# Crystals that contain selenium: elastic constant C33 and volume per atom

Below are the elastic constant C33 and volume per atom of 16 crystals that contain selenium. The calculations used MACE-MPA-0 as implemented in MACE 0.3.16.

| crystal | structure | C33 (GPa) | volume per atom (Å³) |
|---|---|---|---|
| Sr3SiSe | P3m1 | 25 | 35.3 |
| In2CdSe4 | I-4 | 40 | 30.6 |
| CaCu2SnSe4 | I-4 | 52 | 26.5 |
| MgZnCd2Se4 | I-4 | 57 | 27.7 |
| ZnPbSeS | R3m | 57 | 29.3 |
| Mg2TiGeSe6 | R3 | 59 | 23.3 |
| MgPbSeS | P3m1 | 66 | 31.5 |
| CdPb6Se7 | R-3m | 66 | 29.1 |
| LuTlSeS | R3m | 78 | 27.0 |
| GaAuSe2 | P3m1 | 84 | 26.3 |
| MgPbSeC | R3m | 93 | 23.8 |
| Zn4PbSeS4 | R3m | 99 | 23.4 |
| Mg5ZnSe6 | P4/mmm | 110 | 20.6 |
| BeSnSe2 | R-3m | 117 | 20.4 |
| Zn3Be2Se4S | R3m | 137 | 20.6 |
| LaTiSeO2 | P4/mmm | 228 | 16.1 |

Of all entries, LaTiSeO2 has the highest elastic constant C33 (228 GPa) and Sr3SiSe the lowest elastic constant C33 (25 GPa). Crystals with a larger volume per atom mostly have a lower elastic constant C33. The tendency does not hold for MgPbSeS and CaCu2SnSe4. Although MgPbSeS has a larger volume per atom (31.5 Å³ against 26.5 Å³), its elastic constant C33 of 66 GPa is higher than the 52 GPa of CaCu2SnSe4. LuTlSeS and Mg2TiGeSe6 also go against the tendency. With 27.0 Å³, LuTlSeS has a larger volume per atom than Mg2TiGeSe6 with 23.3 Å³. Its elastic constant C33 is nevertheless higher: 78 GPa against 59 GPa.